# Calculated Debye temperature and Young's modulus across crystals that contain vanadium

For 17 crystals that contain vanadium, the table gives the Debye temperature and Young's modulus that UPET 0.3.1 yields at the PET-OMat-S level.

| crystal | structure | elastic Debye temperature (K) | Young's modulus (GPa) |
|---|---|---|---|
| MgSc2V2Cd | Cmmm | 347 | 91.35 |
| TaVFe2O8 | Amm2 | 418 | 112.23 |
| YScV2O8 | I-4 | 509 | 138.77 |
| V2WMo | Heusler | 299 | 142.95 |
| VFe | CsCl type | 399 | 150.58 |
| RbLaV2O6 | Fm-3m | 526 | 199.15 |
| Nb3VO8 | Cmmm | 565 | 211.75 |
| Ta2VO6 | Cmmm | 475 | 217.96 |
| VPt4 | I4/m | 287 | 221.74 |
| VWGe4 | Pmc2_1 | 423 | 234.56 |
| Ta3VC2 | P3m1 | 400 | 272.66 |
| V3Cr2N5 | C2/m | 690 | 296.19 |
| HfV2WN2 | P4mm | 470 | 309.41 |
| ZrVN2 | Pmmn | 665 | 332.08 |
| VAlFe2 | Heusler | 648 | 332.74 |
| VMoSi4 | Cmme | 705 | 335.05 |
| NbVN2 | Pmm2 | 855 | 547.22 |

Where the Debye temperature is higher, the Young's modulus is usually higher too. YScV2O8 and VPt4 run against this tendency: YScV2O8 has the higher Debye temperature of the two (509 K against 287 K), yet its Young's modulus, 138.77 GPa, is lower than that of VPt4, 221.74 GPa.

RbLaV2O6 and Ta3VC2 likewise break the pattern. RbLaV2O6 shows the higher Debye temperature, 526 K compared with 400 K, but its Young's modulus is lower, at 199.15 GPa compared with 272.66 GPa for Ta3VC2. NbVN2 shows the highest Young's modulus in the table (547.22 GPa), while MgSc2V2Cd shows the lowest (91.35 GPa). For the 4 crystals that contain nitrogen, the mean Young's modulus is 371.23 GPa, while the remaining crystals average 204.73 GPa.